**Table of substitution energy and distance to the site's neighbours for manganese-doped crystals**

The table lists the substitution energy and distance to the site's neighbours of 13 manganese-doped crystals, as calculated with r2SCAN in the unnamed plane-wave code.

| crystal | crystal structure | defect | substitution energy (eV) | mean distance to neighbours (Å) |
|---|---|---|---|---|
| Cu2O | Pn-3m | Mn-doped, cell of 48 atoms | -0.5 | 1.8990 |
| Cu3PSe4 | Pmn2_1 | Mn-doped, cell of 32 atoms | -0.3 | 2.4840 |
| ZnS | zinc blende | Mn-doped, cell of 32 atoms | -0.2 | 2.3969 |
| NiCu2 | fluorite | Mn-doped, cell of 24 atoms | -0.1 | 2.4632 |
| NbCr2 | cubic Laves | Mn-doped, cell of 24 atoms | 0.0 | 2.4345 |
| Cr23C6 | Fm-3m | Mn-doped, cell of 29 atoms | 0.1 | 2.0541 |
| Ti3Ga | P6_3/mmc | Mn-doped, cell of 24 atoms | 0.3 | 2.8245 |
| Ru | hcp | Mn-doped, cell of 36 atoms | 0.5 | 2.6449 |
| RuSi | CsCl type | Mn-doped, cell of 32 atoms | 0.8 | 2.4493 |
| WSi2 | I4/mmm | Mn-doped, cell of 27 atoms | 1.3 | 2.6340 |
| LiH | rock salt | Mn-doped, cell of 54 atoms | 1.8 | 1.7548 |
| V2AuPdS4 | P-3m1 | Mn-doped, cell of 32 atoms | 2.0 | 2.2959 |
| Sc2Au2GeSn | P-4m2 | Mn-doped, cell of 24 atoms | 2.2 | 2.6941 |

The distance to the site's neighbours of Mn-doped Ti3Ga, 2.8245 Å, is the largest value in the table. At the other end, 1.7548 Å is obtained for Mn-doped LiH. When the distance to the site's neighbours and the substitution energy are compared across the table, no consistent relation is found. Mn-doped Cu3PSe4 and Mn-doped RuSi are almost alike in distance to the site's neighbours (2.4840 Å, 2.4493 Å) but clearly apart in substitution energy (-0.3 eV, 0.8 eV).

Only neutral defects are considered, and atoms are taken to be exchanged with the pure elements in the energies given.